**Crystals of space group I-4 that contain oxygen, computed lattice parameter c and minimum optical phonon frequency**

The table holds calculated lattice parameter c and minimum optical phonon frequency of 9 crystals of space group I-4 that contain oxygen. Method: PBE. Program: unnamed code.

```
crystal	c (Å)	min. optical phonon at Γ (cm⁻¹)
CrAsO4	6.5363	-459.9
Zn4SiGeO8	6.6261	95.7
BPO4	6.7074	218.0
BAsO4	6.8624	199.9
AlAsO4	7.6222	131.1
SnSiO4	7.8278	116.0
ScAsO4	8.3365	60.4
SrZrSnPbO6	8.3530	-86.5
SrZrHfPbO6	8.3958	-87.8
```

In this table, the lattice parameter c does not follow the minimum optical phonon frequency in any clear way. BPO4 has the highest minimum optical phonon frequency in the table, 218.0 cm⁻¹. The lowest minimum optical phonon frequency belongs to CrAsO4, with -459.9 cm⁻¹.

Phonon frequencies follow. By convention, imaginary frequencies appear with a negative sign. A structure with an imaginary frequency is not stable in this form.